### Calculated minimum direct gap, ionisation energy and electron affinity for films that contain gallium

I ran PBE calculations in CP2K for 8 films that contain gallium, and the table gives their minimum direct gap, ionisation energy and electron affinity. Before these calculations, I relaxed the crystal structures with PBEsol.

| crystal | crystal structure | film | minimum direct gap (eV) | ionisation energy (eV) | electron affinity (eV) |
|---|---|---|---|---|---|
| GaInO3(001) | C2/m | 5.9 Å | 0.8 | 6.686 | 5.9 |
| InGaZnO4(11-20) | R3m | 5.0 Å | 1.2 | 5.832 | 4.7 |
| GaIn3As2P2(010) | Cm | 6.2 Å | 0.8 | 5.137 | 4.7 |
| Al2GaInP4(11-20) | R3m | 7.9 Å | 1.7 | 5.679 | 4.3 |
| AlGaInN3(010) | Cm | 9.7 Å | 1.4 | 5.448 | 4.2 |
| ZnGa2S4(101) | – | 9 Å, S at the surface | 2.1 | 6.262 | 4.2 |
| Al4GaSb5(100) | Imm2 | 8.7 Å | 0.7 | 4.737 | 4.1 |
| AlGaInSb3(100) | Imm2 | 4.4 Å | 0.9 | 4.886 | 3.9 |

At the top of the electron affinity range is GaInO3(001) with 5.9 eV, and at the bottom is AlGaInSb3(100) with 3.9 eV. Where the ionisation energy is higher, the electron affinity is mostly larger too. Against this trend, ZnGa2S4(101) has an electron affinity of 4.2 eV, which is smaller than the 4.7 eV of GaIn3As2P2(010), although its ionisation energy of 6.262 eV is higher than the 5.137 eV of GaIn3As2P2(010). Averaged over the 4 crystals that contain aluminium, the electron affinity is 4.1 eV. For the rest it is 4.9 eV.